## The electron–phonon coupling constant and formation energy of crystals of space group Cmmm

Calculations with r2SCAN in the unnamed plane-wave code yield the electron–phonon coupling constant and formation energy of the 10 crystals of space group Cmmm in the table.

| crystal | electron–phonon coupling λ | formation energy (eV/atom) |
|---|---|---|
| Al4Ni3Cu | 0.259 | -0.58 |
| TiTaMo4 | 0.241 | -0.18 |
| AgAu3 | 0.205 | -0.05 |
| Al7Ir | 0.477 | -0.26 |
| Nb3Cu | 0.616 | 0.03 |
| CuAu3 | 0.258 | 0.01 |
| TaAl6W | 0.542 | -0.25 |
| Zr3TaC4 | 0.419 | -1.02 |
| In3Ni2Au | 0.298 | -0.23 |
| TaW | 0.448 | -0.06 |

In the table, the largest electron–phonon coupling constant belongs to Nb3Cu (0.616) and the smallest electron–phonon coupling constant to AgAu3 (0.205). Across these crystals, the formation energy gives no clear indication of the electron–phonon coupling constant.